Table contents: effective electron mass, density and volume per atom of 10 crystals that contain oxygen, from WC calculations performed with ABINIT.

```
crystal            structure  electron mass (mₑ)  density (g/cm³)  volume per atom (Å³)
SiO2                  P3_121                0.51            2.563                 12.98
BaTiO3                   R3m                0.99            6.039                 12.82
GeO2                   Fd-3m                0.33            2.773                 20.89
BaSrZrTiO6             F-43m                0.58            5.780                 13.22
BaTiO3                  Amm2                0.70            6.045                 12.81
SnO2                   Fd-3m                0.24            2.870                 29.06
BaTiO3      cubic perovskite                0.56            6.131                 12.63
SiO2                   Fd-3m                0.60            1.952                 17.03
PbTiO3                  Amm2                0.81            8.146                 12.36
SnO2                  P3_121                0.32            4.969                 16.79
```

The effective electron mass of BaTiO3 (R3m), 0.99 mₑ, is the maximum of the set. The minimum, 0.24 mₑ, belongs to SnO2 (Fd-3m). In most cases the volume per atom is smaller where the effective electron mass is larger. Compared with SiO2 (P3_121), SiO2 (Fd-3m) has a larger effective electron mass (0.60 mₑ against 0.51 mₑ), while its volume per atom is larger (17.03 Å³ against 12.98 Å³). For the subset of 5 crystals that contain titanium, the mean effective electron mass is 0.73 mₑ. For the remaining crystals it is 0.40 mₑ.